UPET 0.3.1 calculations with PET-OMat-S gave the mean nearest-neighbour distance and formation energy of the 12 crystals of space group P-6m2 that contain sulfur in the table.

```
crystal    mean nearest-neighbour distance (Å)  formation energy (eV/atom)
TaInS2                                    2.58                     −0.8753
Y2Se2S                                    2.78                     −1.7331
Y2MgSiS6                                  2.46                     −1.2800
Co2SeS                                    2.38                     −0.1970
Ca3Se2S                                   2.94                     −1.9871
Mg4Se3S                                   2.59                     −1.2512
Ti2SeS                                    2.52                     −1.2618
TiWCS                                     2.25                     −0.6859
Li6CS                                     2.16                     −0.2991
Y2MgSnS6                                  2.54                     −1.2787
Y2MgGeS6                                  2.54                     −1.2397
GaIn2FeS6                                 2.43                     −0.4051
```

Crystals with a larger mean nearest-neighbour distance tend to have a lower formation energy. Not every pair fits. Although the mean nearest-neighbour distance of TaInS2 is larger than that of Y2MgSiS6 (2.58 Å, 2.46 Å), its formation energy, −0.8753 eV/atom, is higher than the −1.2800 eV/atom of Y2MgSiS6.

Averaged over the 4 crystals that contain yttrium, the formation energy is −1.3829 eV/atom, against −0.8703 eV/atom for the rest. For Y2MgSiS6, the mean nearest-neighbour distance is 2.46 Å and the formation energy is −1.2800 eV/atom. For GaIn2FeS6, they are 2.43 Å and −0.4051 eV/atom. The mean nearest-neighbour distances nearly agree, while the formation energies do not. No crystal in the table exceeds Co2SeS in formation energy (−0.1970 eV/atom), and none falls below Ca3Se2S (−1.9871 eV/atom).